The table below lists the substitution energy and change in volume per atom of 11 aluminium-doped crystals, calculated with PET-MAD-S 1.6 in UPET.

```
crystal	crystal structure	defect	substitution energy (eV)	change in volume (%)
ZrTiSi2	Pmn2_1	Al-doped, cell of 32 atoms	0.801	0.7
InAg6Sn	P4/mmm	Al-doped, cell of 32 atoms	-0.100	-1.4
WSiC2	P3m1	Al-doped, cell of 32 atoms	0.502	1.0
Si4Ge3C	P-43m	Al-doped, cell of 32 atoms	-0.200	0.5
SiSnC2	R3m	Al-doped, cell of 28 atoms	0.402	1.2
LiNi2P2	I4/mmm	Al-doped, cell of 25 atoms	1.837	0.4
NbN	NiAs type	Al-doped, cell of 36 atoms	1.315	-1.2
ZnHgSeS	Pmm2	Al-doped, cell of 32 atoms	-1.804	-1.4
SnPb2TeSe2	C2/m	Al-doped, cell of 30 atoms	-0.058	-1.7
WSiGe	I4mm	Al-doped, cell of 27 atoms	-0.250	0.4
ZnSnAsP	Pmm2	Al-doped, cell of 32 atoms	-0.338	0.5
```

Knowing the substitution energy of a crystal in this set tells us little about its change in volume per atom. We treat the defects as neutral, with energies for atoms exchanged with the pure elements.